## Sheets that contain chlorine and their mean nearest-neighbour distance and density of states near the Fermi level

The table below lists mean nearest-neighbour distance and density of states near the Fermi level for 9 sheets that contain chlorine. All values were calculated with LDA in VASP.

```json
[
  {"crystal": "NiClO", "form": "single layer", "mean nearest-neighbour distance (Å)": 1.993, "DOS within 0.2 eV of the Fermi level (states/eV per atom)": 0.741},
  {"crystal": "TiClO", "form": "single layer", "mean nearest-neighbour distance (Å)": 2.109, "DOS within 0.2 eV of the Fermi level (states/eV per atom)": 0.471},
  {"crystal": "CuCl2", "form": "single layer", "mean nearest-neighbour distance (Å)": 2.226, "DOS within 0.2 eV of the Fermi level (states/eV per atom)": 0.860},
  {"crystal": "GaCuAsCl", "form": "single layer", "mean nearest-neighbour distance (Å)": 2.379, "DOS within 0.2 eV of the Fermi level (states/eV per atom)": 0.547},
  {"crystal": "FeCl2", "form": "single layer", "mean nearest-neighbour distance (Å)": 2.394, "DOS within 0.2 eV of the Fermi level (states/eV per atom)": 0.701},
  {"crystal": "ZrVP2Cl2", "form": "single layer", "mean nearest-neighbour distance (Å)": 2.401, "DOS within 0.2 eV of the Fermi level (states/eV per atom)": 0.735},
  {"crystal": "ScCuAsCl", "form": "3 layers", "mean nearest-neighbour distance (Å)": 2.419, "DOS within 0.2 eV of the Fermi level (states/eV per atom)": 0.899},
  {"crystal": "ZrVAs2Cl2", "form": "single layer", "mean nearest-neighbour distance (Å)": 2.455, "DOS within 0.2 eV of the Fermi level (states/eV per atom)": 0.685},
  {"crystal": "ZrVSb2Cl2", "form": "single layer", "mean nearest-neighbour distance (Å)": 2.568, "DOS within 0.2 eV of the Fermi level (states/eV per atom)": 0.600}
]
```

I see no clear relation between density of states near the Fermi level and mean nearest-neighbour distance in this table. The density of states near the Fermi level hardly differs between NiClO and ZrVP2Cl2 (0.741 states/eV per atom and 0.735 states/eV per atom). The mean nearest-neighbour distance does: 1.993 Å for NiClO, 2.401 Å for ZrVP2Cl2. The density of states near the Fermi level ranges from 0.471 states/eV per atom for TiClO to 0.899 states/eV per atom for ScCuAsCl.